### Crystals of three elements: formation energy and minimum optical phonon frequency

The entries in the table are the formation energy and minimum optical phonon frequency of 10 crystals of three elements, computed with rev-vdW-DF2 in CP2K.

```
crystal	structure	formation energy (eV/atom)	min. optical phonon at Γ (cm⁻¹)
TaSeS	P-6m2	-1.0526	11.2
BaLiBi	P-6m2	-0.8152	65.2
Al2TeC	R3m	0.0096	110.3
Au2ICl	P4mm	-0.0282	-94.0
TiSnSe4	C2/m	-0.6672	40.0
BaLiAs	P-6m2	-0.9809	82.3
SiH2Se	P4/mmm	0.2470	-44.2
TaMoN	P4/nmm	-0.9780	112.9
ZrTeSe	P6_3mc	-1.0864	16.2
CdBi4Te7	P-3m1	-0.2822	18.0
```

If the crystals are sorted by formation energy, their minimum optical phonon frequency shows no clear pattern. The minimum optical phonon frequency ranges from −94.0 cm⁻¹ for Au2ICl to 112.9 cm⁻¹ for TaMoN. The phonon frequencies are collected in the table. Following common practice, an imaginary frequency is written with a negative sign, and its presence means that this form of the structure is not stable.